### Results for crystals that contain silicon: band gaps

We calculated the band gaps of 10 crystals that contain silicon with G0W0@PBE in VASP. The table reports the results. A separate relaxation with r2SCAN supplied the crystal structures. The mean atomic mass is not a result of the calculations. It follows directly from the formula.

| crystal | mean atomic mass (u) | band gap (eV) |
|---|---|---|
| RuSi (zinc blende) | 64.58 | 0.30 |
| Si2Sn (I-4m2) | 58.29 | 0.71 |
| SiGe (Imm2) | 50.36 | 0.99 |
| SiGe (Pmna) | 50.36 | 0.88 |
| Si6GeSn (Cm) | 44.98 | 0.82 |
| In2Si2O7 (C2/m) | 36.16 | 5.00 |
| SiGeO4 (Cmmm) | 27.45 | 5.70 |
| SiO2 (P6_222) | 20.03 | 8.71 |
| SiO2 (Cc) | 20.03 | 8.82 |
| SiC5 (P3m1) | 14.69 | 2.38 |

Where the band gap is larger, the mean atomic mass is usually lower. One exception is SiGeO4. Its band gap of 5.70 eV exceeds the 2.38 eV of SiC5, but its mean atomic mass (27.45 u) is higher than that of SiC5 (14.69 u). For the 4 crystals that contain oxygen, the mean band gap is 7.06 eV. It is 1.01 eV for all other crystals.